### The band gaps of crystals that contain bromine, calculated

For 9 crystals that contain bromine, the table shows band gaps. These are results of PBE+D3(BJ) calculations run in VASP 6.6.1. Geometries come from an earlier relaxation with PBE. Unlike the other columns, mean atomic mass follows from the formula alone.

```
crystal              band gap (eV)  mean atomic mass (u)
ZnHgBiBr (P3m1)               0.00                138.71
CsRbSn2Br6 (P4/mmm)           0.65                 93.52
CsAuBr3 (I4/mmm)              0.66                113.92
Ag2BrCl (Imma)                0.67                 82.77
Cs2Au2I5Br (Fmm2)             0.67                137.42
CsRbGe2Br6 (P4/mmm)           0.73                 84.31
CsRbPb2Br6 (P4/mmm)           1.78                111.22
CsTlBrF2 (Imm2)               2.33                 91.04
Li3AgBrCl3 (I4mm)             2.35                 39.37
```

On the whole, the mean atomic mass is lower where the band gap is larger. One exception: Cs2Au2I5Br has a larger band gap than CsRbSn2Br6, 0.67 eV against 0.65 eV, but a higher mean atomic mass, 137.42 u against 93.52 u. Along CsRbGe2Br6 0.73 eV, CsRbSn2Br6 0.65 eV, CsRbPb2Br6 1.78 eV only one element changes, moving down its group. The band gap does not follow a single direction. The smallest band gap is that of ZnHgBiBr, 0.00 eV. The largest is that of Li3AgBrCl3, 2.35 eV. The band gap hardly differs between CsTlBrF2 and Li3AgBrCl3, 2.33 eV and 2.35 eV. Their mean atomic mass does: 91.04 u and 39.37 u. With PBE+D3(BJ), calculated band gaps tend to come out smaller than the measured values.